# Volume per atom and density of crystals that contain thallium: calculated values

For each of 6 crystals that contain thallium, the table gives the volume per atom and density as calculated with PBE+D3(BJ) in GPAW 26.7.0.

```
crystal	volume per atom (Å³)	density (g/cm³)
LuTlCu2 (Heusler)	17.291	12.2
GaTlSeS (P-6m2)	25.954	6.2
TlAuCl4 (C2/m)	26.279	5.7
GaTlSe2 (P-6m2)	27.552	6.5
Ga2Tl2TeSe3 (P3m1)	28.485	6.7
GaTlTeSe (P3m1)	30.099	6.6
```

The largest volume per atom in the table belongs to GaTlTeSe (30.099 Å³), the smallest to LuTlCu2 (17.291 Å³). The volume per atom does not follow the density in any clear way here. Throughout this workflow, density means mean atomic mass divided by volume per atom. In units of u and Å³ this ratio is multiplied by 1.6605 to give g/cm³.